Using GPAW at the PBEsol level, the mean nearest-neighbour distance and electron affinity were computed for 12 films with (110) faces, and the table below reports them.

| crystal | crystal structure | film | mean nearest-neighbour distance (Å) | electron affinity (eV) |
|---|---|---|---|---|
| Cs5Br2Cl3(110) | – | 14 Å, Br at the surface | 3.52 | 1.16 |
| NaI(110) | rock salt | 4.5 Å | 3.02 | 2.30 |
| GeSnTeSe(110) | P4mm | 11.8 Å | 2.67 | 3.81 |
| GaSb(110) | zinc blende | 13.0 Å | 2.64 | 4.11 |
| GaAgTe2(110) | I-42d | 8.9 Å | 2.62 | 3.95 |
| Rb2CuBr2Cl2(110) | Cmce | 9.8 Å | 2.60 | 5.40 |
| SnSe2(110) | I-42d | 10.2 Å | 2.49 | 4.82 |
| Ti3Sn3Te2S10(110) | – | 8 Å, Te at the surface | 2.42 | 5.49 |
| Zn2CdS3(110) | Cmc2_1 | 17.5 Å | 2.33 | 4.03 |
| GeS2(110) | I-42d | 11.8 Å | 2.19 | 4.61 |
| Si2C(110) | Imma | 6.4 Å | 1.81 | 4.91 |
| YVO4(110) | I4_1/amd | 5.0 Å | 1.79 | 4.45 |

- The two properties tend to move in opposite directions: where the electron affinity is larger, the mean nearest-neighbour distance is usually smaller.
- The comparison between Rb2CuBr2Cl2(110) and YVO4(110) departs from this pattern, since Rb2CuBr2Cl2(110) has the larger electron affinity, 5.40 eV against 4.45 eV, while its mean nearest-neighbour distance is larger, 2.60 Å against 1.79 Å.
- The largest electron affinity in this set belongs to Ti3Sn3Te2S10(110) (5.49 eV), and the smallest electron affinity belongs to Cs5Br2Cl3(110) (1.16 eV).